# Crystals of four elements and their density of states near the Fermi level and mean nearest-neighbour distance

For 10 crystals of four elements, the table gives density of states near the Fermi level and mean nearest-neighbour distance. The values come from PBE calculations run in SIESTA 5.4.2.

```
crystal,DOS within 0.2 eV of the Fermi level (states/eV per atom),mean nearest-neighbour distance (Å)
SrZrAu2Se4 (Imm2),0.155,2.7046
ZnGeAsP (R3m),0.227,2.4327
PdPt5SiGe2 (Pm),0.232,2.5123
ZrHfTi2Si4 (Pm),0.296,2.5452
InCu2Au2Sb (I4mm),0.318,2.7268
ZrHf2Nb2N5 (R-3m),0.370,2.2493
NiCuAuSn (Pmn2_1),0.456,2.7028
LaRe2SiC (Cmcm),0.497,2.2498
La6ZnSnC2 (P4/mmm),0.954,2.8217
Mn3PdIrMo3 (Pm),1.222,2.5561
```

The mean nearest-neighbour distance and the density of states near the Fermi level of these crystals vary independently, as far as the table shows.